The table below lists the volume per atom and density of 12 crystals of space group P-42m, all calculated with r2SCAN in VASP.

| crystal | volume per atom (Å³) | density (g/cm³) |
|---|---|---|
| GeSnPb6 | 38.51 | 7.731 |
| Hg4Te2SeS | 31.63 | 7.669 |
| Cd4Te2SeS | 31.01 | 5.461 |
| In2CdSe4 | 29.34 | 5.319 |
| SiGe5Sn2 | 25.25 | 5.167 |
| Zn4Te2SeS | 24.67 | 5.282 |
| Si6SnPb | 23.81 | 4.310 |
| NaCaYCu2S4 | 23.60 | 3.184 |
| Si2Ge5Sn | 23.39 | 4.774 |
| MgZn2As2P4 | 20.97 | 3.772 |
| Cu3AsSe2S2 | 19.77 | 5.119 |
| Si5SnC2 | 15.44 | 3.806 |

On the whole, crystals with a higher density also have a larger volume per atom. The tendency is not without exceptions. Compare Cu3AsSe2S2 and NaCaYCu2S4. Although Cu3AsSe2S2 has the higher density (5.119 g/cm³, with 3.184 g/cm³ for NaCaYCu2S4), its volume per atom is smaller, at 19.77 Å³ against 23.60 Å³. The density follows from the mean atomic mass (in u) divided by the volume per atom (in Å³), times 1.6605 to convert to g/cm³. Volume per atom runs from 15.44 Å³ for Si5SnC2 up to 38.51 Å³ for GeSnPb6. Mean volume per atom: 21.97 Å³ for the 4 crystals that contain silicon, 27.44 Å³ for all the others.